For 9 crystals of three elements, I computed the refractive index, shear modulus, transverse speed of sound and static permittivity with VASP at the PBE level, and the results are collected in the following table.

```
crystal           long-wavelength refractive index  shear modulus (GPa)  transverse speed of sound (km/s)  static relative permittivity
YGaN2 (P-4m2)                                  2.7                35.26                              2.61                          14.0
Al3AsP2 (P3m1)                                 2.9                44.57                              4.01                          10.8
Si5SnC6 (P3m1)                                 2.8               155.25                              6.22                          11.1
Na2BrCl (P4/mmm)                               1.6                12.74                              2.19                           8.0
TaAlO4 (Cmmm)                                  2.2               120.10                              4.12                          50.7
Ba4Se3S (Pm-3m)                                2.3                21.91                              2.15                          15.8
ScAlO3 (R3m)                                   2.0                95.21                              5.04                          15.7
SiGeC6 (P-4m2)                                 2.7               242.52                              7.53                           9.0
Si3GeC4 (P-43m)                                2.7               175.18                              6.70                          10.6
```

Among these crystals, the shear modulus reaches its maximum of 242.52 GPa for SiGeC6 and its minimum of 12.74 GPa for Na2BrCl. Where one crystal has a higher shear modulus than another, its transverse speed of sound is in most cases higher too. Compared with ScAlO3, TaAlO4 has a higher shear modulus, 120.10 GPa against 95.21 GPa. Its transverse speed of sound, however, is lower: 4.12 km/s for TaAlO4 and 5.04 km/s for ScAlO3. Crystals that contain silicon, of which there are 3, average 190.98 GPa in shear modulus, while the others average 54.96 GPa.